Point defects in crystals that contain niobium compared by distance to the site's neighbours and substitution energy

This entry covers 8 point defects in crystals that contain niobium. Their distance to the site's neighbours and substitution energy come from SevenNet-0 calculations run in SevenNet.

```
crystal	crystal structure	defect	mean distance to neighbours (Å)	substitution energy (eV)
TiNbPb2O6	P4/mmm	F-doped, cell of 30 atoms	2.17	0.10
Nb	bcc	Zr-doped, cell of 32 atoms	2.94	0.42
TaNb3AsP3	Cm	Ge-doped, cell of 24 atoms	2.61	1.14
TaNb3C4	Pm-3m	Zr-doped, cell of 32 atoms	2.30	-0.67
Nb2MoN3	P-6m2	V-doped, cell of 24 atoms	2.19	-0.01
Hf3NbN4	Pm-3m	O-doped, cell of 32 atoms	2.36	-0.83
Zr2HfTi2NbN6	Amm2	V-doped, cell of 24 atoms	2.17	1.84
Nb2SnC	P6_3/mmc	Pb-doped, cell of 32 atoms	3.16	0.63
```

The distance to the site's neighbours does not follow the substitution energy in any clear way here. The highest substitution energy belongs to V-doped Zr2HfTi2NbN6, and the lowest to O-doped Hf3NbN4. The defect energies are for neutral defects and for atoms exchanged with the pure elements.